Table of densities of states near the Fermi level for crystals of space group Imm2

My calculations with AM05 in VASP gave the densities of states near the Fermi level of the 7 crystals of space group Imm2 shown in the table. The crystal structures used here had already been relaxed with r2SCAN. The mean atomic mass follows from the formula of each crystal and was not obtained from the calculations.

\begin{tabular}{lrr}
\hline
crystal & DOS within 0.2 eV of the Fermi level (states/eV per atom) & mean atomic mass (u) \\
\hline
GaIn4Bi2P3 & 0.09 & 104.0 \\
Cu2GeSe3 & 0.15 & 72.8 \\
NaTi2O4 & 0.18 & 26.1 \\
Ti3MoCN & 0.49 & 44.3 \\
Pd3Rh5W & 1.03 & 113.1 \\
Pd3Rh5Mo & 1.04 & 103.3 \\
TaNbCo2Ru2 & 1.37 & 99.0 \\
\hline
\end{tabular}

The mean atomic mass and the density of states near the Fermi level do not seem to be related in any clear way here. Of all the crystals in the table, TaNbCo2Ru2 has the highest density of states near the Fermi level (1.37 states/eV per atom) and GaIn4Bi2P3 the lowest (0.09 states/eV per atom). Although the mean atomic mass of GaIn4Bi2P3 (104.0 u) hardly differs from that of Pd3Rh5Mo (103.3 u), the density of states near the Fermi level is 0.09 states/eV per atom in one case and 1.04 states/eV per atom in the other.